## Calculated effective hole mass, volume per atom and maximum zone-centre phonon frequency without LO shift of crystals of two elements

For 7 crystals of two elements, the effective hole mass, volume per atom and maximum zone-centre phonon frequency without LO shift were computed with r2SCAN, using the unnamed code. The results are given in the table. The mean atomic mass is included for reference. It is fixed by the formula, not computed.

```
crystal    structure  hole mass (mₑ)  volume per atom (Å³)  mean atomic mass (u)  max. phonon at Γ, no LO shift (cm⁻¹)
MgSe     zinc blende           0.571                 26.29                    52                                 272.5
Sc2Se3          C2/m           0.712                 24.34                    65                                 300.5
AlAs        wurtzite           0.328                 22.89                    51                                 367.8
FeP2            Pnnm           1.637                 12.57                    39                                 497.5
Y2O3           P-3m1           0.948                 13.53                    45                                 503.0
SnC              R3m           0.232                 16.07                    65                                 660.5
Ga4C3           R-3m           0.365                 12.33                    45                                 684.1
```

The maximum zone-centre phonon frequency without LO shift is highest for Ga4C3 (684.1 cm⁻¹) and lowest for MgSe (272.5 cm⁻¹). The maximum zone-centre phonon frequency without LO shift and the volume per atom tend to move in opposite directions here: a higher maximum zone-centre phonon frequency without LO shift usually comes with a smaller volume per atom. SnC and FeP2 go against this trend. SnC has the higher maximum zone-centre phonon frequency without LO shift of the two (660.5 cm⁻¹ against 497.5 cm⁻¹), yet its volume per atom (16.07 Å³) is larger than that of FeP2 (12.57 Å³).